**Lattice thermal conductivity at 300 K, minimum direct gap and density: results for crystals that contain zinc**

Calculations with PBEsol in the unnamed plane-wave code gave lattice thermal conductivity at 300 K, minimum direct gap and density for 9 crystals that contain zinc, as tabulated below.

```
crystal,lattice thermal conductivity at 300 K (W/(m K)),minimum direct gap (eV),density (g/cm³)
ZnBeS2 (I-42d),21.1,2.97,3.5
MgZn3S4 (P3m1),17.9,2.22,3.6
Mg3ZnSi2O8 (R-3m),13.4,3.66,4.0
MgZn5Te6 (Pmm2),12.2,1.34,5.4
Mg2Zn3SeS4 (I-4m2),11.6,2.30,3.6
Mg2ZnCdS4 (P3m1),8.4,1.92,3.3
Zn3Te2S (P3m1),7.7,0.37,5.4
ZnCdTe2 (Pmn2_1),4.6,0.84,5.8
Zn2CdHgTe4 (R3m),2.0,0.22,6.4
```

Values of density range from 3.3 g/cm³ for Mg2ZnCdS4 to 6.4 g/cm³ for Zn2CdHgTe4. Crystals with a higher density mostly have a smaller minimum direct gap. An exception: Mg3ZnSi2O8 has a density of 4.0 g/cm³ against 3.3 g/cm³ for Mg2ZnCdS4, so the higher value, but a minimum direct gap of 3.66 eV against 1.92 eV, which is larger. The 4 crystals that contain tellurium have a mean density of 5.8 g/cm³. The others average 3.6 g/cm³.